## Computed formation energy, mean nearest-neighbour distance and density of selected crystals that contain arsenic

This table gives formation energy, mean nearest-neighbour distance and density for 12 crystals that contain arsenic. None of these values are measured. They come from PBEsol calculations carried out in VASP. The mean atomic mass in the table is not a result of the calculations. It follows directly from the formula.

```
crystal       structure  mean atomic mass (u)  formation energy (eV/atom)  mean nearest-neighbour distance (Å)  density (g/cm³)
Al3In2As2P3         R3m                    55                       -0.37                               2.4122              3.9
Al2Ga2SbAs2P         Cm                    62                       -0.29                               2.4332              4.4
Ga6SbAs2P3         P3m1                    65                       -0.27                               2.4023              4.9
Al2Ga4SbAs4P         C2                    65                       -0.32                               2.4450              4.7
Ga8Sb2As3P3          Pm                    70                       -0.25                               2.4172              5.0
Rb4ZnAsP            R3m                    73                       -0.38                               2.9294              3.2
In8AsP7              R3                    76                       -0.10                               2.5387              5.4
AlGaIn2As4         Amm2                    78                       -0.27                               2.5111              5.1
Al2Ga5Sb4As3        R3m                    80                       -0.19                               2.5346              5.0
Ga3BiAsP           Imm2                    87                       -0.15                               2.4760              5.9
Ca3Au3SbAsP         P-6                   104                       -0.81                               2.7341              8.3
CdHgAsBr            R3m                   117                       -0.21                               2.6341              6.3
```

Crystals with a higher mean atomic mass mostly have a higher density as well, though this is a tendency and not a strict rule. Rb4ZnAsP and Ga6SbAs2P3 go against this trend. Rb4ZnAsP has the higher mean atomic mass of the two (73 u against 65 u), yet its density (3.2 g/cm³) is lower than that of Ga6SbAs2P3 (4.9 g/cm³). Even though its atoms are heavier, Rb4ZnAsP ends up less dense than Ga6SbAs2P3. The reason is that each atom in Rb4ZnAsP takes up more room, 38.4 Å³ compared with 22.3 Å³. The density is highest for Ca3Au3SbAsP (8.3 g/cm³) and lowest for Rb4ZnAsP (3.2 g/cm³).

These results do not establish that every crystal listed can be made. Some exist only as computed structures.